### Crystals of three elements: band gaps

The table lists the band gaps of 16 crystals of three elements, calculated with HSE06 in the unnamed plane-wave code. Structures: relaxed with PBE before the calculations reported here. The mean atomic mass needs no calculation of the crystal. The formula gives it.

```
crystal    structure  band gap (eV)  mean atomic mass (u)
ZrTi3O8         C222           3.74                  30.2
Sc5Ga3O12         R3           5.64                  31.3
Rb2SiF6        Fm-3m           9.13                  34.8
ZnAl2S4       spinel           3.45                  35.4
CdSeO4          Cmcm           3.61                  42.6
MgSnO2          Imma           2.64                  43.8
Fe8CN          Fm-3m           0.00                  47.3
Zr3HfO8         C222           5.61                  48.3
Zn3Se2S         Cmcm           1.54                  64.4
Zn5Te2S3         R3m           1.18                  67.8
Ga5As4P          R3m           1.25                  67.9
In4P3N           R3m           0.00                  70.8
RuBiO3           R3m           0.00                  71.6
ZnPt3O6         Cmmm           1.22                  74.7
Zr3TeS2          R32           0.00                  77.6
MgMnTe2        P-4m2           3.29                  83.6
```

As a tendency, the mean atomic mass is lower where the band gap is larger. Compare MgMnTe2 and Fe8CN: MgMnTe2 has the larger band gap (3.29 eV, 0.00 eV), but the higher mean atomic mass (83.6 u, 47.3 u).